Minimum direct gap and minimum optical phonon frequency of crystals that contain calcium

This entry lists 11 crystals that contain calcium together with their minimum direct gap and minimum optical phonon frequency, which I obtained from PBE calculations in GPAW.

```
crystal,minimum direct gap (eV),min. optical phonon at Γ (cm⁻¹)
CaClF (P4/nmm),5.678,124.2
Sr2CaO3 (P-3m1),3.600,94.0
Ca2TiSnO6 (Amm2),3.342,-33.4
CaCuF3 (P2/m),2.486,57.6
SrCaTeS (R3m),2.320,99.5
CaMoGeO6 (P312),2.063,-45.2
CaMg2Sb2 (P-3m1),1.419,75.2
Ca4SeCI2 (C2/m),0.976,57.5
Ca2GaCuSe4 (I-42m),0.893,50.0
CaGaSnH (P3m1),0.755,117.3
Ca3SbN (Pm-3m),0.458,105.1
```

In this set the minimum direct gap does not follow the minimum optical phonon frequency in any clear way. In this set the minimum direct gap is smallest for Ca3SbN (0.458 eV) and largest for CaClF (5.678 eV).

A negative value in this table of phonon frequencies stands for an imaginary frequency. I take that to mean the structure is not stable in this form.